Crystals with the cubic perovskite structure: density and volume per atom

The following table contains density and volume per atom for 11 crystals with the cubic perovskite structure. The values were calculated with VASP at the MS2 level. Unlike the other values, the mean atomic mass follows from the chemical formula.

```
crystal	mean atomic mass (u)	density (g/cm³)	volume per atom (Å³)
SrRuS3	57.0	4.471	21.2
CsCdI3	125.2	4.917	42.3
AlGaO3	28.9	5.049	9.5
CaSnO3	41.4	5.268	13.0
SrSnO3	50.9	6.279	13.5
BaNbO3	55.6	6.608	14.0
BaFeO3	48.2	6.692	12.0
NaTaO3	50.4	6.807	12.3
BaSnO3	60.8	7.124	14.2
BaWO3	73.8	9.339	13.1
HfPbO3	86.7	10.444	13.8
```

The volume per atom ranges from 9.5 Å³ for AlGaO3 to 42.3 Å³ for CsCdI3. The mean atomic mass is mostly higher where the volume per atom is larger. An exception is formed by SrRuS3 and HfPbO3: the volume per atom of SrRuS3 (21.2 Å³) is larger than that of HfPbO3 (13.8 Å³), yet its mean atomic mass (57.0 u) is lower than that of HfPbO3 (86.7 u).